## Elastic constant C33, Poisson's ratio and Young's modulus of crystals of space group R-3m

For each of 10 crystals of space group R-3m, the elastic constant C33, Poisson's ratio and Young's modulus were calculated using MACE-MPA-0 as implemented in MACE, and the results are collected in the following table.

| crystal | C33 (GPa) | Poisson's ratio | Young's modulus (GPa) |
|---|---|---|---|
| SrMgTe2 | 71 | 0.2789 | 51.84 |
| TaNbAl2Fe4 | 424 | 0.2793 | 321.00 |
| NaBiO2 | 82 | 0.2823 | 79.40 |
| Cs4SeS | 23 | 0.2911 | 22.79 |
| Hf4NbN5 | 410 | 0.3084 | 322.17 |
| MgAg | 109 | 0.3274 | 58.34 |
| NiCu4 | 260 | 0.3290 | 146.21 |
| LiAsO2 | 105 | 0.3709 | 54.07 |
| AgMo | 237 | 0.4203 | 71.45 |
| Cu3AuO2 | 107 | 0.4748 | 13.40 |

Crystals with a higher Young's modulus generally also have a higher elastic constant C33, although the trend is not without exceptions. The trend does not hold for SrMgTe2 and Cu3AuO2. The Young's modulus is higher for SrMgTe2 (51.84 GPa) than for Cu3AuO2 (13.40 GPa), but the elastic constant C33 of SrMgTe2, 71 GPa, is lower than the 107 GPa of Cu3AuO2. The values of Young's modulus span the interval between 13.40 GPa, for Cu3AuO2, and 322.17 GPa, for Hf4NbN5.